## Computed values of minimum direct gap, effective hole mass and effective electron mass for crystals that contain oxygen

For 9 crystals that contain oxygen, the minimum direct gap, effective hole mass and effective electron mass were calculated with PBEsol, using Quantum ESPRESSO, and the results are collected in the following table. The mean atomic mass is not a result of the calculations but follows directly from the chemical formula.

```
crystal,structure,minimum direct gap (eV),hole mass (mₑ),mean atomic mass (u),electron mass (mₑ)
SiGeAs2O,Cc,0.966,0.505,53,0.339
ScAlO3,R-3,4.632,1.078,24,3.685
Pb3O4,P4_2/mbc,1.261,1.081,98,0.360
CsCdP3O6,R3,3.283,1.099,39,0.877
Sr2HfPbO6,P4/m,1.829,1.160,66,0.352
Ba3Sc2O6,I4/mmm,2.007,1.341,54,1.064
Sr3HfTi2O9,P4/mmm,2.089,1.407,45,0.612
Li4Ti2SiPbO10,P-4m2,1.991,1.615,29,1.946
BaMo2Se2O11,Cmc2_1,2.487,3.744,41,2.064
```

Crystals with a larger effective electron mass are generally found to have a larger minimum direct gap as well, although the trend is not followed in every case. An exception to this is found in Li4Ti2SiPbO10 and CsCdP3O6. The effective electron mass of Li4Ti2SiPbO10 is larger (1.946 mₑ against 0.877 mₑ), yet its minimum direct gap is smaller, at 1.991 eV compared with 3.283 eV. It should be kept in mind that such calculations cannot establish whether every crystal listed can be made. Some are known only on paper.